I ran r2SCAN calculations in GPAW for 13 point defects in crystals that contain vanadium and collected their density of states near the Fermi level and change in volume per atom in the table below.

```json
[
  {"crystal": "TaNb3V2N6", "crystal structure": "P3m1", "defect": "16.7% W", "DOS within 0.4 eV of the Fermi level (states/eV per atom)": 0.185, "change in volume (%)": -0.5},
  {"crystal": "Hf2VC3", "crystal structure": "P2/m", "defect": "25% Sc", "DOS within 0.4 eV of the Fermi level (states/eV per atom)": 0.266, "change in volume (%)": -0.3},
  {"crystal": "Ta4NbVC4", "crystal structure": "C2/m", "defect": "25% Zr", "DOS within 0.4 eV of the Fermi level (states/eV per atom)": 0.275, "change in volume (%)": 3.2},
  {"crystal": "Ta2VC3", "crystal structure": "I4/mmm", "defect": "10% Sc", "DOS within 0.4 eV of the Fermi level (states/eV per atom)": 0.373, "change in volume (%)": 0.5},
  {"crystal": "Ti2NbVSi8", "crystal structure": "Pmm2", "defect": "12.5% Ge", "DOS within 0.4 eV of the Fermi level (states/eV per atom)": 0.403, "change in volume (%)": 1.6},
  {"crystal": "VSi2", "crystal structure": "P6_222", "defect": "16.7% Ge", "DOS within 0.4 eV of the Fermi level (states/eV per atom)": 0.444, "change in volume (%)": 2.4},
  {"crystal": "Hf2VN3", "crystal structure": "P-3m1", "defect": "25% Zr", "DOS within 0.4 eV of the Fermi level (states/eV per atom)": 0.461, "change in volume (%)": 0.3},
  {"crystal": "Hf2NbVC4", "crystal structure": "Pmmm", "defect": "25% N", "DOS within 0.4 eV of the Fermi level (states/eV per atom)": 0.465, "change in volume (%)": -1.4},
  {"crystal": "VCrWN3", "crystal structure": "P3m1", "defect": "16.7% C", "DOS within 0.4 eV of the Fermi level (states/eV per atom)": 0.511, "change in volume (%)": 0.2},
  {"crystal": "TiVSi2", "crystal structure": "Pmmm", "defect": "25% W", "DOS within 0.4 eV of the Fermi level (states/eV per atom)": 0.597, "change in volume (%)": 1.6},
  {"crystal": "VAl", "crystal structure": "P4/mmm", "defect": "25% Ga", "DOS within 0.4 eV of the Fermi level (states/eV per atom)": 0.659, "change in volume (%)": -0.6},
  {"crystal": "VPt3", "crystal structure": "I4/mmm", "defect": "16.7% Au", "DOS within 0.4 eV of the Fermi level (states/eV per atom)": 0.752, "change in volume (%)": 2.3},
  {"crystal": "VWC2", "crystal structure": "Pmm2", "defect": "25% B", "DOS within 0.4 eV of the Fermi level (states/eV per atom)": 0.780, "change in volume (%)": 2.5}
]
```

I see no clear relation between change in volume per atom and density of states near the Fermi level in this table. The density of states near the Fermi level ranges from 0.185 states/eV per atom for TaNb3V2N6 with 16.7% W to 0.780 states/eV per atom for VWC2 with 25% B. The 3 crystals that contain tantalum have a mean density of states near the Fermi level of 0.278 states/eV per atom. For the others the mean is 0.534 states/eV per atom.